### Nitrogen vacancies in crystals that contain nitrogen, calculated maximum shift of a host atom, defect formation energy and outward shift of the neighbours

Below are maximum shift of a host atom, defect formation energy and outward shift of the neighbours of 17 nitrogen vacancies in crystals that contain nitrogen. All values were calculated with PBEsol in VASP.

```
crystal     crystal structure                                                     defect  max. shift of a host atom (Å)  defect formation energy (eV)  mean outward shift of neighbours (Å)
AlBN2                    P3m1                  N vacancy (next to 1 B), cell of 35 atoms                           0.16                          4.63                                  0.16
Al2B3PN4                   Cm                  N vacancy (next to 2 B), cell of 29 atoms                           0.30                          4.53                                  0.22
Sc2AlGaN4                P3m1        N vacancy (next to 1 Al and 3 Sc), cell of 31 atoms                           0.06                          4.24                                 −0.04
ScZr2CN2                 P3m1                 N vacancy (next to 6 Zr), cell of 23 atoms                           0.05                          3.66                                  0.05
Sc6InN7                  R-3m                  N vacancy (site 3 of 4), cell of 41 atoms                           0.10                          3.48                                  0.10
Y2ScAlN4                 P2/m   N vacancy (next to 1 Al, 2 Sc and 3 Y), cell of 31 atoms                           0.15                          3.39                                  0.06
Hf3Si3N8                   C2                  N vacancy (site 3 of 4), cell of 27 atoms                           0.22                          3.33                                 −0.13
Si3Ge3N8                 R-3m        N vacancy (next to 2 Ge and 2 Si), cell of 27 atoms                           0.18                          3.29                                 −0.02
Al3InN4                    Cm                  N vacancy (site 3 of 4), cell of 31 atoms                           0.26                          2.92                                 −0.06
Sc5InN6                  C2/m        N vacancy (next to 1 In and 5 Sc), cell of 35 atoms                           0.22                          2.79                                  0.05
ScGaInN3                 P3m1        N vacancy (next to 3 In and 3 Sc), cell of 23 atoms                           0.07                          2.78                                  0.00
Sc5GaN6                  Amm2                  N vacancy (site 5 of 6), cell of 23 atoms                           0.28                          2.71                                  0.07
Sc2AlIn3N6                 Pm  N vacancy (next to 1 Al, 3 In and 2 Sc), cell of 23 atoms                           0.14                          2.59                                  0.01
GaInN2                   P3m1        N vacancy (next to 1 Ga and 3 In), cell of 31 atoms                           0.15                          1.63                                 −0.05
AlIn5N6                  P3m1                  N vacancy (site 5 of 6), cell of 35 atoms                           0.10                          1.57                                 −0.09
W2Mo3N5                 P-6m2                 N vacancy (next to 6 Mo), cell of 39 atoms                           0.10                          0.63                                 −0.01
ZnSnN2                  P-6m2        N vacancy (next to 2 Sn and 3 Zn), cell of 31 atoms                           0.80                          0.44                                  0.05
```

The maximum shift of a host atom is largest for the N vacancy in ZnSnN2, at 0.80 Å, and smallest for the N vacancy in ScZr2CN2, at 0.05 Å. Sorting by the outward shift of the neighbours leaves the maximum shift of a host atom without a clear pattern.

Neutral defects only. Atoms are exchanged with the pure elements.